For 10 crystals that contain bromine, the band gaps were computed with LDA in GPAW 26.7.0. The table shows them. The crystal structures had been relaxed with PBEsol before these calculations. The mean atomic mass in the table is not a calculated result. It follows from the formula.

\begin{tabular}{lrrr}
\hline
crystal & structure & mean atomic mass (u) & band gap (eV) \\
\hline
CsHgBr3 & cubic perovskite & 114.6 & 0.000 \\
Ca2Si2AsP2Br3 & Cm & 51.3 & 0.000 \\
Bi2Sb2P3Br3 & Cm & 99.4 & 0.000 \\
K3Re2Br10O & I4/mmm & 81.5 & 0.000 \\
Sn2SbBr & P-6m2 & 109.8 & 0.000 \\
Cu4IBr3 & P-43m & 77.6 & 0.209 \\
TiBr2 & fluorite & 69.2 & 0.489 \\
Ca6As3BrCl2 & P31m & 51.3 & 1.567 \\
Ca2AsBr & P3m1 & 58.7 & 1.637 \\
RbBrO3 & R3m & 42.7 & 3.665 \\
\hline
\end{tabular}

Crystals with a higher mean atomic mass mostly have a smaller band gap, though not without exceptions. Compare Cu4IBr3 with Ca2Si2AsP2Br3: mean atomic mass 77.6 u against 51.3 u, band gap 0.209 eV against 0.000 eV. The mean atomic mass of Cu4IBr3 is higher, and still its band gap is larger.